The layer spacing, energy above the bulk and mean nearest-neighbour distance in this table were calculated for 10 sheets that contain chlorine with PET-OMat-S+D3(BJ). The calculations were run in UPET.

```
crystal        form  layer spacing (Å)  energy above the bulk (J/m²)  mean nearest-neighbour distance (Å)
YInTe2Cl2  2 layers               6.55                         0.221                               2.6711
ZrCl2      5 layers               6.45                         0.330                               2.5974
ScAlCl6    2 layers               5.87                         0.193                               2.3573
ZnCdCl4    3 layers               5.87                         0.206                               2.5107
AlCl3      5 layers               5.87                         0.197                               2.3291
ZnCl2      2 layers               5.85                         0.218                               2.4717
NiBrCl     2 layers               5.83                         0.292                               2.4408
BeCl2      3 layers               5.74                         0.232                               2.2488
AlAgCl4    4 layers               5.67                         0.227                               2.3864
CuCl       3 layers               5.61                         0.349                               2.1496
```

Taken as a whole, the table shows a tendency for the mean nearest-neighbour distance to be larger in crystals whose layer spacing is larger. For AlCl3 (layer spacing 5.87 Å, mean nearest-neighbour distance 2.3291 Å) and NiBrCl (layer spacing 5.83 Å, mean nearest-neighbour distance 2.4408 Å), the tendency fails: the larger layer spacing belongs to AlCl3, yet its mean nearest-neighbour distance is smaller.